# Calculated density of states near the Fermi level and density for crystals that contain tungsten

This table reports calculated density of states near the Fermi level and density for 10 crystals that contain tungsten. The calculations used PBE in CP2K 2026.2. The mean atomic mass is not a result of the calculations but follows directly from the chemical formula.

| crystal | DOS within 0.2 eV of the Fermi level (states/eV per atom) | density (g/cm³) | mean atomic mass (u) |
|---|---|---|---|
| Nb2WCN2 (P-6m2) | 0.27 | 10.43 | 68 |
| Zr3WSi4 (Pm) | 0.51 | 7.07 | 71 |
| HfVWC3 (P3m1) | 0.45 | 11.84 | 75 |
| TiW2N3 (P-6m2) | 0.37 | 12.57 | 76 |
| WP2 (Cmc2_1) | 0.18 | 9.15 | 82 |
| TaWMoN3 (R3) | 0.50 | 13.31 | 84 |
| NbW2SiGe5 (Cm) | 0.33 | 10.06 | 95 |
| HfWC2 (Pmm2) | 0.73 | 13.76 | 97 |
| TiW2 (Fmmm) | 1.01 | 14.26 | 139 |
| Ta2WMo2 (I4mm) | 0.52 | 14.75 | 148 |

A higher density of states near the Fermi level generally goes with a higher density in this set. Comparing Zr3WSi4 with Nb2WCN2 gives a counterexample. The density of states near the Fermi level of Zr3WSi4 (0.51 states/eV per atom) exceeds that of Nb2WCN2 (0.27 states/eV per atom), while the density of Zr3WSi4 (7.07 g/cm³) is lower than that of Nb2WCN2 (10.43 g/cm³). With 1.01 states/eV per atom, TiW2 shows the highest density of states near the Fermi level of the crystals listed, whereas WP2 shows the lowest density of states near the Fermi level, 0.18 states/eV per atom.